**Table of distance to the site's neighbours and maximum gap near the Fermi level: point defects in crystals that contain sulfur**

Here we compare 10 point defects in crystals that contain sulfur by their distance to the site's neighbours and maximum gap near the Fermi level. The values are not measured but calculated, with r2SCAN+D3(BJ) in VASP.

```
crystal    crystal structure                      defect  mean distance to neighbours (Å)  max. gap near the Fermi level (eV)
GaS                     R-3m                       25% C                             2.19                                0.23
HgS                   P3_221                    8.33% Al                             2.25                                0.32
Bi2S3                   R-3m                    8.33% Sb                             2.99                                0.54
Ga2SeS                 P-6m2                       25% P                             2.26                                0.58
W3MoSe4S4                 Pm  Cl-doped, cell of 24 atoms                             2.52                                0.80
WMoSe2S2                  Pm                    12.5% Cl                             2.51                                0.81
Mo4Se5S3                  Cm   W-doped, cell of 24 atoms                             2.50                                0.97
Sn2SeS3                   Cm                    8.33% Cl                             2.75                                1.15
SbSI                    Pnma  Si-doped, cell of 24 atoms                             2.18                                1.18
SnS2               CdI2 type  Te-doped, cell of 27 atoms                             2.85                                1.37
```

The largest distance to the site's neighbours in the table belongs to Bi2S3 with 8.33% Sb, at 2.99 Å, and the smallest to Si-doped SbSI, at 2.18 Å. The distance to the site's neighbours and the maximum gap near the Fermi level of these crystals do not appear to be related in any clear way. Compare GaS with 25% C and Si-doped SbSI. Their distance to the site's neighbours is almost equal, at 2.19 Å and 2.18 Å, whereas the maximum gap near the Fermi level is 0.23 eV for the one and 1.18 eV for the other.